**Computed minimum direct gaps of crystals with the spinel structure**

Calculations with PBE in GPAW gave the minimum direct gaps for 8 crystals with the spinel structure, which are tabulated below. Structural relaxation had been performed beforehand with PBEsol. The column for mean atomic mass followed from the composition alone and did not depend on the calculations.

\begin{tabular}{lrr}
\hline
crystal & mean atomic mass (u) & minimum direct gap (eV) \\
\hline
Y2CdSe4 & 86.6 & 0.60 \\
MgRh2O4 & 42.0 & 1.08 \\
MgIr2O4 & 67.5 & 1.14 \\
Y2MgSe4 & 74.0 & 1.31 \\
MgIn2S4 & 54.6 & 1.86 \\
MgIn2O4 & 45.4 & 1.98 \\
MgAl2S4 & 29.5 & 2.58 \\
MgGa2O4 & 32.5 & 3.48 \\
\hline
\end{tabular}

In general, a larger minimum direct gap went together with a lower mean atomic mass, although not in every case. One deviation concerned Y2MgSe4 and MgRh2O4. Although Y2MgSe4 had the larger minimum direct gap, with 1.31 eV against 1.08 eV, its mean atomic mass (74.0 u) was higher than that of MgRh2O4 (42.0 u). The calculations placed MgGa2O4 at the top of the range in minimum direct gap, with 3.48 eV, and Y2CdSe4 at the bottom, with 0.60 eV.